# Computed formation energy, elastic constant C13 and bulk modulus for a set of crystals of space group R3m

For 12 crystals of space group R3m, the formation energy, elastic constant C13 and bulk modulus were calculated with SevenNet-l3i5 in SevenNet. The results follow.

| crystal | formation energy (eV/atom) | C13 (GPa) | bulk modulus (GPa) |
|---|---|---|---|
| MgAlInO4 | -2.40 | 105.0 | 150.92 |
| Cs2HfI3Br3 | -1.59 | 5.0 | 7.48 |
| HfTiSiC | -0.83 | 126.1 | 168.92 |
| CaZrNi2Sb2 | -0.74 | 65.7 | 85.73 |
| HfTaSiC | -0.70 | 140.8 | 172.13 |
| Al4GaAs5 | -0.48 | 37.1 | 63.48 |
| NbWSiC | -0.27 | 187.2 | 185.64 |
| GaHgSbS | -0.22 | 22.4 | 35.23 |
| Nb2AlCo7Mo3 | -0.18 | 182.3 | 248.45 |
| Nb2Co9Mo | -0.15 | 160.5 | 221.46 |
| Ge4Sn5Pb | 0.07 | 36.4 | 43.42 |
| GaB3Sb2P2 | 0.08 | 45.6 | 97.25 |

The data give no clear trend of formation energy with bulk modulus. GaB3Sb2P2 shows the highest formation energy of the set, 0.08 eV/atom, and MgAlInO4 the lowest, -2.40 eV/atom.